**Crystals that contain nickel: Fermi velocity and maximum atomic spin moment**

This table gives Fermi velocity and maximum atomic spin moment for 11 crystals that contain nickel. They were computed in VASP at the r2SCAN level. All calculations use crystal structures relaxed previously with PBEsol. No calculation is needed for the mean atomic mass, which follows from the formula.

```
crystal            mean Fermi velocity (×10⁵ m/s)  max. spin moment of an atom (μB)  mean atomic mass (u)
MnCoNiPd (P4mm)                              3.14                             3.790                 69.75
AlFeNiRh (Pmmm)                              3.30                             3.140                 61.11
FeNi3 (Fm-3m)                                2.68                             3.072                 57.98
FeCoNi2 (F-43m)                              2.85                             2.926                 58.04
CoNiPt2 (Cm)                                 3.36                             2.083                126.95
CoNi2Pt (Pmmm)                               3.18                             2.012                 92.85
CoNi3 (Cmmm)                                 3.12                             1.915                 58.75
Co2NiCu (Imm2)                               3.27                             1.894                 60.03
Ni2ReSn (Heusler)                            3.47                             1.486                105.58
NiPt (R-3m)                                  5.40                             0.937                126.89
NiAg (Cmmm)                                  4.02                             0.501                 83.28
```

Crystals with a higher Fermi velocity mostly have a smaller maximum atomic spin moment. AlFeNiRh and CoNi3 go against this tendency. The Fermi velocity of AlFeNiRh is higher (3.30 ×10⁵ m/s against 3.12 ×10⁵ m/s), yet its maximum atomic spin moment is larger: 3.140 μB against 1.915 μB. The same holds for MnCoNiPd and FeNi3: although the Fermi velocity of MnCoNiPd is higher, at 3.14 ×10⁵ m/s against 2.68 ×10⁵ m/s for FeNi3, the maximum atomic spin moment of MnCoNiPd is larger, at 3.790 μB against 3.072 μB. The Fermi velocity hardly differs between MnCoNiPd (3.14 ×10⁵ m/s) and CoNi2Pt (3.18 ×10⁵ m/s), while the maximum atomic spin moment does: 3.790 μB against 2.012 μB. Splitting the table gives a mean maximum atomic spin moment of 3.046 μB for the 3 crystals that contain iron and 1.827 μB for all others.